Films that contain antimony: band gap and ionisation energy

We now look at 12 films that contain antimony. Their band gap and ionisation energy, as given below, come from RPBE calculations carried out in GPAW. The crystal structures were not relaxed with the same method. That step had already been done with PBEsol.

```
crystal,crystal structure,film,band gap (eV),ionisation energy (eV)
Na3Sb(0001),P6_3/mmc,14.2 Å,0.65,2.74
AlSb(110),–,"9 Å, Sb at the surface",0.74,4.60
Ga4Sb2AsP(010),Cm,8.3 Å,0.92,4.61
B2SbAs(11-20),R3m,8.9 Å,0.35,4.62
In2SbN(11-20),R3m,3.9 Å,1.12,4.63
Al2Ga4BiSbP4(11-20),–,"8 Å, Bi at the surface",0.91,4.73
GaInSbP(11-20),R3m,8.4 Å,0.94,4.73
In2SbP(11-20),P3m1,6.6 Å,0.75,4.79
Al2SbP(110),–,"9 Å, P at the surface",0.84,4.92
AlGa2SbP2(11-20),–,"8 Å, Sb at the surface",0.95,4.95
Al2Ga4SbAsP4(11-20),–,"8 Å, As at the surface",1.04,5.10
AlGa2Sb2P(11-20),P3m1,4.2 Å,1.50,5.11
```

Crystals with a larger band gap mostly have a higher ionisation energy as well, although this is a tendency rather than a strict rule. An exception appears with In2SbN(11-20) and Al2SbP(110). The ionisation energy of In2SbN(11-20) is lower (4.63 eV, against 4.92 eV for Al2SbP(110)), even though In2SbN(11-20) has the larger band gap (1.12 eV, against 0.84 eV). The ionisation energy ranges from 2.74 eV for Na3Sb(0001) up to 5.11 eV for AlGa2Sb2P(11-20).